Calculations with rev-vdW-DF2 in Quantum ESPRESSO 7.5 supplied the effective hole mass, mean nearest-neighbour distance and ionisation energy shown here for 8 sheets that contain germanium.

| crystal | form | hole mass (mₑ) | mean nearest-neighbour distance (Å) | ionisation energy (eV) |
|---|---|---|---|---|
| GeS | 3 layers | 1.868 | 2.4459 | 5.11 |
| GeSe | 2 layers | 1.402 | 2.5533 | 4.72 |
| Sc2Ge2S5 | single layer | 1.238 | 2.5968 | 6.28 |
| GeSnBi4Te8 | single layer | 0.632 | 3.0566 | 5.15 |
| Ge2PBr | single layer | 0.537 | 2.4972 | 5.70 |
| Ge4TeSeS2 | single layer | 0.390 | 2.5171 | 4.68 |
| Ge2SeS | single layer | 0.302 | 2.4674 | 4.81 |
| GeBi2Te4 | 2 layers | 0.269 | 3.0424 | 5.03 |

In this set, knowing the effective hole mass of a crystal says little about its mean nearest-neighbour distance. At 3.0566 Å, the mean nearest-neighbour distance of GeSnBi4Te8 is the largest listed. GeS sits at the other end with 2.4459 Å.